A comparison of Poisson's ratio, birefringence and transverse speed of sound among crystals of 5 elements

The entries of the following table give the Poisson's ratio, birefringence and transverse speed of sound of 11 crystals of 5 elements, as computed with PBEsol in VASP.

| crystal | structure | Poisson's ratio | birefringence, extraordinary less ordinary index | transverse speed of sound (km/s) |
|---|---|---|---|---|
| NaTiSnBiO6 | R3 | 0.2935 | -0.22 | 3.19 |
| ZrHfTiSiO8 | I-4 | 0.4132 | -0.12 | 2.58 |
| K3NaTeSeO6 | P3 | 0.2937 | -0.07 | 1.95 |
| Sr6Li2SbAsO12 | R-3 | 0.2745 | -0.03 | 3.22 |
| CsKNaAlH6 | F-43m | 0.2002 | 0.00 | 2.78 |
| BaSrTaAlO6 | F-43m | 0.2450 | 0.00 | 3.91 |
| BaSrHfTiO6 | F-43m | 0.2465 | 0.00 | 3.96 |
| KBaNbPbO6 | F-43m | 0.2628 | 0.00 | 3.49 |
| BaSrZrTiO6 | F-43m | 0.2546 | 0.00 | 4.20 |
| ZrSiGeSnO8 | I-4m2 | 0.3079 | 0.06 | 4.01 |
| ScTaSiGeO8 | I-4m2 | 0.3077 | 0.08 | 4.09 |

The transverse speed of sound and the birefringence broadly rise together. Where the transverse speed of sound is higher, the birefringence is usually higher too. The trend does not hold for every pair. For NaTiSnBiO6 the transverse speed of sound is 3.19 km/s, higher than the 1.95 km/s of K3NaTeSeO6, but the birefringence of NaTiSnBiO6 is -0.22, which is lower than the -0.07 found for K3NaTeSeO6. The same kind of departure appears for Sr6Li2SbAsO12 and CsKNaAlH6. The transverse speed of sound is higher for Sr6Li2SbAsO12 than for CsKNaAlH6 (3.22 km/s and 2.78 km/s), and yet the birefringence of Sr6Li2SbAsO12 is lower (-0.03, compared with 0.00). At 0.08, the birefringence of ScTaSiGeO8 is highest among these crystals, and at -0.22, that of NaTiSnBiO6 is lowest. Although the transverse speed of sound of NaTiSnBiO6 (3.19 km/s) is close to that of Sr6Li2SbAsO12 (3.22 km/s), the birefringence is -0.22 for the one and -0.03 for the other.